# Films with (001) faces that contain oxygen compared by surface energy, ionisation energy, band gap and electron affinity

The surface energy, ionisation energy, band gap and electron affinity listed here for 11 films with (001) faces that contain oxygen are calculated values (PBE, GPAW 26.7.0).

| crystal | crystal structure | film | surface energy (J/m²) | ionisation energy (eV) | band gap (eV) | electron affinity (eV) |
|---|---|---|---|---|---|---|
| TaNO(001) | P2_1/c | 10.3 Å | 1.601 | 6.92 | 1.87 | 5.06 |
| SiGeO4(001) | P2_1/c | 7.1 Å | 1.425 | 7.15 | 3.01 | 4.14 |
| NbNO(001) | P2_1/c | 10.3 Å | 1.281 | 6.82 | 1.65 | 5.17 |
| TiO2(001) | Pbcn | 7.4 Å | 1.131 | 6.63 | 2.15 | 4.48 |
| NiWO4(001) | P2/c | 5.0 Å | 0.817 | 6.50 | 0.26 | 6.24 |
| MgTiO3(001) | C2/m | 5.9 Å | 0.781 | 6.68 | 3.46 | 3.22 |
| CeO2(001) | I4_1/amd | 5.9 Å | 0.732 | 4.84 | 1.32 | 3.52 |
| TiWO4(001) | P2/c | 4.9 Å | 0.711 | 5.29 | 0.95 | 4.34 |
| BaWO4(001) | I4_1/a | 6.5 Å | 0.329 | 6.83 | 4.56 | 2.27 |
| Ag2CO3(001) | P2_1/m | 5.0 Å | 0.289 | 5.78 | 1.50 | 4.29 |
| PbCO3(001) | Pnma | 17.1 Å | 0.244 | 5.91 | 3.24 | 2.67 |

BaWO4(001) has the largest band gap in the table (4.56 eV), and NiWO4(001) has the smallest band gap (0.26 eV). Sorting by electron affinity roughly reverses the order by band gap, with smaller band gaps mostly among crystals of larger electron affinity. Not every pair fits. Although the electron affinity of TiO2(001) is larger than that of CeO2(001) (4.48 eV, 3.52 eV), its band gap, 2.15 eV, is larger than the 1.32 eV of CeO2(001). The same deviation occurs for NbNO(001) and TiWO4(001). With 5.17 eV against 4.34 eV, NbNO(001) has the larger electron affinity, yet its band gap of 1.65 eV is larger than the 0.95 eV of TiWO4(001).